I ran BLYP calculations in SIESTA for 7 crystals that contain magnesium, and the table gives the band gap, density of states near the Fermi level, volume per atom and density that came out of them.

```
crystal           band gap (eV)  DOS within 0.2 eV of the Fermi level (states/eV per atom)  volume per atom (Å³)  density (g/cm³)
Ba3MgO (Pm-3m)            0.000                                                       0.94                36.597             4.10
Sr3MgO (Pm-3m)            0.000                                                       0.77                30.718             3.28
YMg (CsCl type)           0.000                                                       1.30                27.941             3.36
Ca3MgO (Pm-3m)            0.000                                                       0.62                25.051             2.13
LiMg (CsCl type)          0.000                                                       0.41                20.462             1.27
MgZn (Pmma)               0.000                                                       0.30                17.957             4.15
Mg3ZnN (Pm-3m)            0.000                                                       0.34                16.142             3.13
```

The largest volume per atom in the table belongs to Ba3MgO, at 36.597 Å³, and the smallest to Mg3ZnN, at 16.142 Å³. A higher density of states near the Fermi level usually goes with a larger volume per atom here.

The tendency does not hold for YMg and Ba3MgO. The density of states near the Fermi level of YMg is 1.30 states/eV per atom and that of Ba3MgO is 0.94 states/eV per atom, but the volume per atom of YMg, 27.941 Å³, is smaller than the 36.597 Å³ of Ba3MgO. For Ca3MgO 25.051 Å³, Sr3MgO 30.718 Å³, Ba3MgO 36.597 Å³, where one element is replaced by the next heavier member of its group, the volume per atom goes up every time. The mean volume per atom is 30.789 Å³ for the 3 crystals that contain oxygen and 20.625 Å³ for all other crystals here.